Listed here are 9 crystals that contain cadmium together with their effective hole mass and band gap. The values come from WC calculations run in FLEUR MaX-R8.1. All geometries had been relaxed with PBEsol prior to the calculations reported here.

| crystal | structure | hole mass (mₑ) | band gap (eV) |
|---|---|---|---|
| CdSe | zinc blende | 0.12 | 0.44 |
| CdSe | wurtzite | 0.16 | 0.52 |
| Cd2SeS | P-4m2 | 0.20 | 0.65 |
| ZnCdSeS | R3m | 0.23 | 1.03 |
| Zn2Cd2SeS3 | P3m1 | 0.31 | 0.68 |
| Be5CdSe6 | P3m1 | 0.52 | 1.41 |
| LiCdCl3 | cubic perovskite | 0.54 | 1.76 |
| MgCdSn2O6 | R3 | 2.21 | 1.71 |
| CdF2 | fluorite | 2.78 | 2.96 |

In most cases, a crystal whose band gap is larger also has a larger effective hole mass. For ZnCdSeS and Zn2Cd2SeS3, the relation is reversed. The band gap of ZnCdSeS is larger (1.03 eV against 0.68 eV), but its effective hole mass is smaller (0.23 mₑ against 0.31 mₑ). The effective hole mass ranges from 0.12 mₑ for CdSe (zinc blende) to 2.78 mₑ for CdF2. Of the crystals listed, 6 contain selenium. Their mean effective hole mass is 0.26 mₑ, compared with 1.84 mₑ for the others.